I ran vdW-DF-cx calculations in SIESTA 5.4.2 for 10 crystals that contain oxygen and collected their band gap and mean nearest-neighbour distance in the table below.

| crystal | band gap (eV) | mean nearest-neighbour distance (Å) |
|---|---|---|
| Cu4SiGeO8 (I-4m2) | 0.0 | 1.81 |
| Mg2Zn2SiSnO8 (Imm2) | 1.8 | 1.90 |
| Sc2AlGaO6 (Cm) | 3.8 | 1.91 |
| ZnGeO2 (Cmc2_1) | 1.2 | 1.95 |
| SrTiO3 (R-3) | 3.7 | 2.01 |
| ZrHfO4 (I-4m2) | 3.9 | 2.07 |
| ScAlBi2O6 (P4/mmm) | 0.9 | 2.07 |
| KNbO3 (R3m) | 1.9 | 2.09 |
| BaTiO3 (P4mm) | 1.8 | 2.10 |
| LiLa4AgO8 (Cmmm) | 0.8 | 2.12 |

LiLa4AgO8 has the largest mean nearest-neighbour distance in the table, 2.12 Å, and Cu4SiGeO8 has the smallest mean nearest-neighbour distance, 1.81 Å. The band gap and the mean nearest-neighbour distance do not appear to be related in any clear way here.